## Crystals that contain rhodium, with calculated c-axis product of resistivity and mean free path, Drude plasma energy and Young's modulus

The data cover 12 crystals that contain rhodium. Their c-axis product of resistivity and mean free path, Drude plasma energy and Young's modulus were computed in VASP at the PBEsol level. The mean atomic mass follows directly from the formula of each crystal.

\begin{tabular}{lrrrrr}
\hline
crystal & structure & c-axis product of resistivity and mean free path (×10⁻¹⁶ Ω m²) & mean atomic mass (u) & Drude plasma energy (eV) & Young's modulus (GPa) \\
\hline
RhIr & P4/mmm & 3.8 & 147.6 & 9.9 & 522.23 \\
AlRh & NiAs type & 5.7 & 64.9 & 6.6 & 198.95 \\
SrRhAs & P6\_3/mmc & 46.9 & 88.5 & 4.9 & 82.83 \\
PtRh & P4/mmm & 3.1 & 149.0 & 9.1 & 330.20 \\
Rh2WMo & P4/mmm & 8.8 & 121.4 & 7.2 & 426.13 \\
TaAl3Rh2 & P4mm & 19.0 & 78.0 & 2.8 & 194.63 \\
In2Rh & I4/mcm & 14.7 & 110.8 & 6.6 & 110.22 \\
Cu2PtRh & I4/mmm & 7.3 & 106.3 & 5.5 & 179.10 \\
In3Rh2 & P-3m1 & 12.2 & 110.1 & 5.5 & 128.15 \\
Al3CoNiRh & P4mm & 14.1 & 50.2 & 4.6 & 245.29 \\
Al3NiRhIr & P4mm & 10.7 & 72.5 & 4.8 & 235.84 \\
RhW & P4/mmm & 8.5 & 143.4 & 7.2 & 436.20 \\
\hline
\end{tabular}

The largest value of the Young's modulus is 522.23 GPa, for RhIr. The smallest is 82.83 GPa, for SrRhAs. The c-axis product of resistivity and mean free path mostly falls as the Young's modulus rises. Crystals with a higher Young's modulus usually show a smaller c-axis product of resistivity and mean free path. Against the trend, the c-axis product of resistivity and mean free path of Al3CoNiRh is larger than that of Cu2PtRh, at 14.1 ×10⁻¹⁶ Ω m² against 7.3 ×10⁻¹⁶ Ω m². This holds although the Young's modulus of Al3CoNiRh is higher, at 245.29 GPa against 179.10 GPa.